### Table of surface energy and mean nearest-neighbour distance for films with (001) faces

This table collects calculated surface energy and mean nearest-neighbour distance for 8 films with (001) faces. All values come from PET-MAD-S 1.6 calculations carried out in UPET.

| crystal | crystal structure | film | surface energy (J/m²) | mean nearest-neighbour distance (Å) |
|---|---|---|---|---|
| Nb(001) | bcc | 11.6 Å | 2.5 | 2.8094 |
| NaCl(001) | rock salt | 8.4 Å | 0.2 | 2.7714 |
| LaTe(001) | rock salt | 9.6 Å | 0.4 | 3.1438 |
| SnTe(001) | rock salt | 18.9 Å | 0.2 | 2.9857 |
| ZrC(001) | rock salt | 9.4 Å | 1.8 | 2.3024 |
| MgF2(001) | rutile | 7.7 Å | 1.2 | 1.9133 |
| CdSe2O5(001) | C2/c | 5.2 Å | 0.3 | 1.7517 |
| TiRuGe(001) | P4/nmm | 12.1 Å | 0.9 | 2.5720 |

Sorting the crystals by mean nearest-neighbour distance leaves the surface energy without any clear pattern. Nb(001) and NaCl(001) have almost the same mean nearest-neighbour distance (2.8094 Å and 2.7714 Å), but their surface energies differ clearly: 2.5 J/m² against 0.2 J/m².